The volume per atom, maximum atomic spin moment and formation energy shown for these 15 crystals that contain hafnium come from PBE calculations run in VASP. Mean atomic masses come from the chemical formulas, not from the calculations.

```json
[
  {"crystal": "HfV2MoO8", "structure": "Cmmm", "volume per atom (Å³)": 11.10, "max. spin moment of an atom (μB)": 1.38, "formation energy (eV/atom)": -2.494, "mean atomic mass (u)": 42},
  {"crystal": "HfTiV2S8", "structure": "Cmm2", "volume per atom (Å³)": 19.62, "max. spin moment of an atom (μB)": 1.07, "formation energy (eV/atom)": -0.985, "mean atomic mass (u)": 49},
  {"crystal": "HfTi2WO8", "structure": "Pmmm", "volume per atom (Å³)": 11.51, "max. spin moment of an atom (μB)": 0.49, "formation energy (eV/atom)": -2.777, "mean atomic mass (u)": 49},
  {"crystal": "HfVO4", "structure": "Pmc2_1", "volume per atom (Å³)": 18.03, "max. spin moment of an atom (μB)": 1.02, "formation energy (eV/atom)": -2.876, "mean atomic mass (u)": 49},
  {"crystal": "HfTiWMoO8", "structure": "Pmmm", "volume per atom (Å³)": 11.71, "max. spin moment of an atom (μB)": 1.42, "formation energy (eV/atom)": -2.470, "mean atomic mass (u)": 53},
  {"crystal": "HfMn2Ni20P6", "structure": "Fm-3m", "volume per atom (Å³)": 11.73, "max. spin moment of an atom (μB)": 4.00, "formation energy (eV/atom)": -0.446, "mean atomic mass (u)": 57},
  {"crystal": "Ba2HfMnO6", "structure": "P4/mmm", "volume per atom (Å³)": 13.53, "max. spin moment of an atom (μB)": 2.78, "formation energy (eV/atom)": -2.762, "mean atomic mass (u)": 60},
  {"crystal": "BaEuHfTiO6", "structure": "F-43m", "volume per atom (Å³)": 13.46, "max. spin moment of an atom (μB)": 6.57, "formation energy (eV/atom)": -3.241, "mean atomic mass (u)": 61},
  {"crystal": "HfV2WSi4", "structure": "Pm", "volume per atom (Å³)": 14.59, "max. spin moment of an atom (μB)": 0.62, "formation energy (eV/atom)": -0.353, "mean atomic mass (u)": 72},
  {"crystal": "ZrHf2Cr2Si3", "structure": "Cmcm", "volume per atom (Å³)": 16.02, "max. spin moment of an atom (μB)": 0.00, "formation energy (eV/atom)": -0.607, "mean atomic mass (u)": 80},
  {"crystal": "Hf3CrN4", "structure": "Pm-3m", "volume per atom (Å³)": 11.24, "max. spin moment of an atom (μB)": 3.03, "formation energy (eV/atom)": -1.449, "mean atomic mass (u)": 80},
  {"crystal": "HfCoNi", "structure": "P-4m2", "volume per atom (Å³)": 13.61, "max. spin moment of an atom (μB)": 0.38, "formation energy (eV/atom)": -0.422, "mean atomic mass (u)": 99},
  {"crystal": "Hf3Ni2RuGe3", "structure": "Amm2", "volume per atom (Å³)": 15.79, "max. spin moment of an atom (μB)": 0.00, "formation energy (eV/atom)": -0.689, "mean atomic mass (u)": 108},
  {"crystal": "Hf13Cr6Fe7", "structure": "R-3m", "volume per atom (Å³)": 16.15, "max. spin moment of an atom (μB)": 1.56, "formation energy (eV/atom)": -0.091, "mean atomic mass (u)": 116},
  {"crystal": "Hf4Fe2B", "structure": "Fd-3m", "volume per atom (Å³)": 16.68, "max. spin moment of an atom (μB)": 1.46, "formation energy (eV/atom)": -0.205, "mean atomic mass (u)": 119}
]
```

The formation energy ranges from −3.241 eV/atom for BaEuHfTiO6 to −0.091 eV/atom for Hf13Cr6Fe7. Crystals with a higher mean atomic mass tend to have a higher formation energy, though not in every case. One exception is BaEuHfTiO6. It has a higher mean atomic mass than HfTiV2S8, 61 u against 49 u, but a lower formation energy, −3.241 eV/atom against −0.985 eV/atom. For the 6 crystals that contain oxygen, the mean formation energy comes to −2.770 eV/atom. For the others it comes to −0.583 eV/atom.